Calculated surface energy, work function and mean nearest-neighbour distance for films with (11-20) faces

The table lists the surface energy, work function and mean nearest-neighbour distance of 15 films with (11-20) faces, calculated with PBE in VASP.

```
crystal,crystal structure,film,surface energy (J/m²),work function (eV),mean nearest-neighbour distance (Å)
Mo2N(11-20),R-3m,4.4 Å,2.6,3.960,1.987
Si2GeC(11-20),R3m,5.1 Å,0.6,4.782,2.001
HfTiN2(11-20),P-6m2,4.6 Å,2.5,3.681,2.016
TiBeB(11-20),P-6m2,9.8 Å,3.3,4.281,2.020
TaC(11-20),P6_3mc,5.1 Å,2.0,4.060,2.034
HfMoC(11-20),P3m1,6.3 Å,2.7,3.352,2.095
TaNbN2(11-20),P-6m2,5.9 Å,2.9,4.195,2.114
Be(11-20),hcp,6.8 Å,2.1,4.011,2.147
Ni(11-20),hcp,6.2 Å,2.2,4.526,2.395
AlCo(11-20),R-3m,5.4 Å,1.8,4.140,2.412
Al3NiPt(11-20),P3m1,6.2 Å,1.5,4.666,2.468
Ta2AsP(11-20),P-6m2,10.1 Å,2.2,4.263,2.528
Hf(11-20),hcp,8.0 Å,1.9,3.160,3.017
CdHg(11-20),R-3m,7.1 Å,0.3,4.090,3.030
Hg(11-20),P6/mmm,11.2 Å,0.1,4.048,3.286
```

Of all the entries, Si2GeC(11-20) has the largest work function, at 4.782 eV. The smallest work function, 3.160 eV, is found for Hf(11-20). In this table the surface energy and the work function show no clear relation. The mean work function is 3.398 eV over the 3 crystals that contain hafnium and 4.252 eV over the remainder.